## A table of static permittivity, Debye temperature, lattice parameter a and electronic permittivity for crystals of space group R3 that contain oxygen

Every value in the table below is a calculated one: the unnamed code was used with r2SCAN to obtain the static permittivity, Debye temperature, lattice parameter a and electronic permittivity of 9 crystals of space group R3 that contain oxygen.

| crystal | static relative permittivity | elastic Debye temperature (K) | a (Å) | electronic relative permittivity |
|---|---|---|---|---|
| Mg2SiGeO6 | 10 | 820.4 | 4.842 | 3.20 |
| MgHfAl2O6 | 13 | 661.8 | 5.033 | 3.52 |
| Zn2SiSnO6 | 17 | 649.0 | 5.061 | 4.04 |
| Sc2AlInO6 | 15 | 631.3 | 5.236 | 4.09 |
| MgSc2HfO6 | 17 | 574.2 | 5.311 | 4.07 |
| Li2TaNbO6 | 37 | 545.6 | 5.136 | 4.80 |
| Y3AlO6 | 16 | 539.3 | 5.540 | 3.86 |
| NaLiNb2O6 | 34 | 450.5 | 5.287 | 4.77 |
| Lu2MgHfO6 | 14 | 427.1 | 5.468 | 3.88 |

- Mg2SiGeO6 stands out with the highest Debye temperature in the table (820.4 K), while the lowest Debye temperature belongs to Lu2MgHfO6 (427.1 K).
- The lattice parameter a runs against the Debye temperature here. In most pairs of crystals, the one with the higher Debye temperature has the smaller lattice parameter a.
- Not every pair follows this pattern. Compare Sc2AlInO6 and Li2TaNbO6: Sc2AlInO6 has the higher Debye temperature, 631.3 K to 545.6 K, and still its lattice parameter a, 5.236 Å, is larger than the 5.136 Å of Li2TaNbO6.